Here we have 16 crystals of space group P2/m that contain copper, and the table gives their formation energy, density and lattice parameter a as we calculate them with SevenNet-l3i5 in SevenNet. We work out the mean atomic mass from the formula, so it isn't a result of the calculations.

```
crystal     mean atomic mass (u)  formation energy (eV/atom)  density (g/cm³)  a (Å)
NiCuSe2S2                  57.38                       -0.15              5.5   4.90
Al6CoNiCu4                 44.48                       -0.29              5.6   4.77
AlInCu2O4                  41.61                       -1.55              5.7   5.47
Al6CoCu4Ru                 48.01                       -0.28              5.8   4.83
Al6CoCu4Rh                 48.16                       -0.34              5.8   4.83
InCu7O4                    51.97                       -0.46              6.3   4.41
Zn4GaCuO6                  40.90                       -1.18              6.5   5.31
Al6CoCu4Ir                 55.60                       -0.33              6.7   4.83
HfCu4SnO8                  48.53                       -1.27              6.8   5.30
GaCd4CuO6                  56.58                       -0.99              7.4   5.63
TiNbCu2                    66.97                        0.03              7.6   4.84
AlCu2Ag                    65.49                       -0.05              7.7   4.53
Ni2CuAgSn4                 95.46                       -0.12              8.2   5.24
CoCu                       61.24                        0.10              8.9   4.44
CoNi2Cu                    59.97                        0.05              8.9   4.37
Co4NiCu2Pt                 77.07                        0.03             10.8   4.36
```

The table shows a clear tendency. Crystals whose formation energy is higher mostly have a lattice parameter a that is smaller. TiNbCu2 breaks this: its formation energy is 0.03 eV/atom against -0.46 eV/atom for InCu7O4, so it has the higher formation energy, yet its lattice parameter a of 4.84 Å is larger than the 4.41 Å of InCu7O4. The lattice parameter a runs from 4.36 Å for Co4NiCu2Pt up to 5.63 Å for GaCd4CuO6.